**Films that contain cobalt: calculated density of states near the Fermi level and work function**

The following table reports calculated values of the density of states near the Fermi level and work function for 13 films that contain cobalt, obtained at the LDA level in VASP. The structures had been optimised beforehand with PBE, a different method from that of the present calculations.

| crystal | crystal structure | film | DOS within 0.2 eV of the Fermi level (states/eV per atom) | work function (eV) |
|---|---|---|---|---|
| CoRh(11-20) | WC type | 8.0 Å | 1.760 | 4.77 |
| FeCoPd2(110) | Pmmm | 8.7 Å | 1.113 | 5.26 |
| Zr2CoP(010) | P2_1/m | 7.3 Å | 0.909 | 3.82 |
| CoNi2Si6(100) | I4/mmm | 3.8 Å | 0.437 | 4.78 |
| AlCo(001) | P2_13 | 6.9 Å | 1.192 | 4.69 |
| CoSi2(11-20) | CdI2 type | 7.0 Å | 0.764 | 4.90 |
| TiCo2Hg(110) | Heusler | 4.3 Å | 1.120 | 4.69 |
| CaCo2As2(101) | I4/mmm | 3.7 Å | 0.759 | 4.75 |
| CoCuSi2(010) | – | 12 Å, Cu at the surface | 0.506 | 4.28 |
| CoNiAs2(11-20) | P-3m1 | 7.2 Å | 0.641 | 5.22 |
| CoTe2(110) | Pa-3 | 6.7 Å | 0.896 | 4.96 |
| Fe3Co(010) | Cmmm | 8.1 Å | 1.083 | 5.15 |
| MnCoS2(11-20) | R-3m | 5.3 Å | 0.948 | 4.85 |

Of the crystals in the table, CoRh(11-20) has the highest density of states near the Fermi level, at 1.760 states/eV per atom, while CoNi2Si6(100) has the lowest, at 0.437 states/eV per atom. Across the table, the work function and the density of states near the Fermi level appear largely unrelated. Averaged over the 3 crystals that contain silicon, the density of states near the Fermi level is 0.569 states/eV per atom, while the other crystals average 1.042 states/eV per atom. A similar work function does not guarantee a similar density of states near the Fermi level: CoRh(11-20) and CaCo2As2(101), with 4.77 eV and 4.75 eV, have densities of states near the Fermi level of 1.760 states/eV per atom and 0.759 states/eV per atom.